Computed values: effective hole mass, minimum direct gap and effective electron mass of crystals of space group P3m1 that contain nitrogen

The table covers 8 crystals of space group P3m1 that contain nitrogen. Its columns give the effective hole mass, minimum direct gap and effective electron mass. Every value comes from a calculation with PBEsol in SIESTA 5.4.2. The geometries were not relaxed in these runs. They had been relaxed with PBE before.

| crystal | hole mass (mₑ) | minimum direct gap (eV) | electron mass (mₑ) |
|---|---|---|---|
| ScAl2BN4 | 0.997 | 2.302 | 0.781 |
| YAl3Ga2N6 | 0.978 | 2.232 | 0.231 |
| Y2Al5BN8 | 0.872 | 2.293 | 0.338 |
| GaInB2N4 | 0.693 | 0.987 | 0.331 |
| YGa5N6 | 0.607 | 1.519 | 0.160 |
| ZnSiN2 | 0.594 | 0.677 | 0.217 |
| ScGa5N6 | 0.527 | 1.883 | 0.188 |
| B3P2N | 0.359 | 0.589 | 0.412 |

Crystals with a larger effective hole mass mostly have a larger minimum direct gap as well. GaInB2N4 is an exception. Its effective hole mass is larger than that of ScGa5N6, 0.693 mₑ against 0.527 mₑ. Yet its minimum direct gap is smaller, 0.987 eV against 1.883 eV. The minimum direct gap is largest for ScAl2BN4 and smallest for B3P2N. The values are 2.302 eV and 0.589 eV.